**Crystals that contain scandium: formation energy and band gap**

For 12 crystals that contain scandium, the formation energy and band gap were calculated with LDA in CP2K 2026.2, and the results are collected below. The mean atomic mass needs no calculation of the crystal, since it follows from the formula alone. Calculations like these cannot confirm that every one of these crystals is obtainable, and a number of them exist only on paper.

| crystal | formation energy (eV/atom) | band gap (eV) | mean atomic mass (u) |
|---|---|---|---|
| ScPO4 (I4_1/amd) | -3.25 | 4.7 | 23 |
| Y2ScAlO6 (P-6m2) | -3.76 | 3.1 | 35 |
| Sc3Al2InN6 (C2) | -1.65 | 1.2 | 32 |
| ScVSi2O8 (I-4m2) | -2.95 | 1.1 | 23 |
| YScInN3 (P2/m) | -1.48 | 1.0 | 48 |
| ScSbTe3 (P3m1) | -0.49 | 0.7 | 110 |
| Sc5InN6 (C2/m) | -1.99 | 0.6 | 35 |
| ScGaIn4N6 (P3m1) | -0.57 | 0.5 | 55 |
| MgSc7 (P-6m2) | 0.03 | 0.0 | 42 |
| ScBi (rock salt) | -0.84 | 0.0 | 127 |
| ScNi6TeC2S (Pm) | -0.15 | 0.0 | 53 |
| ScIn2SbP2 (P-6m2) | -0.02 | 0.0 | 76 |

Of the crystals in the table, MgSc7 has the highest formation energy, at 0.03 eV/atom, while Y2ScAlO6 has the lowest, at -3.76 eV/atom. Crystals with a larger band gap tend to have a lower formation energy.

Not every pair fits, however. Compared with Sc5InN6, YScInN3 has the larger band gap, 1.0 eV against 0.6 eV, and still its formation energy of -1.48 eV/atom is higher than the -1.99 eV/atom of Sc5InN6. ScSbTe3 and ScBi also go against the tendency. With 0.7 eV for ScSbTe3 and 0.0 eV for ScBi, ScSbTe3 has the larger band gap, and yet its formation energy of -0.49 eV/atom is higher than that of ScBi at -0.84 eV/atom. A mean formation energy of -3.32 eV/atom belongs to the 3 crystals that contain oxygen, and one of -0.80 eV/atom to all the others.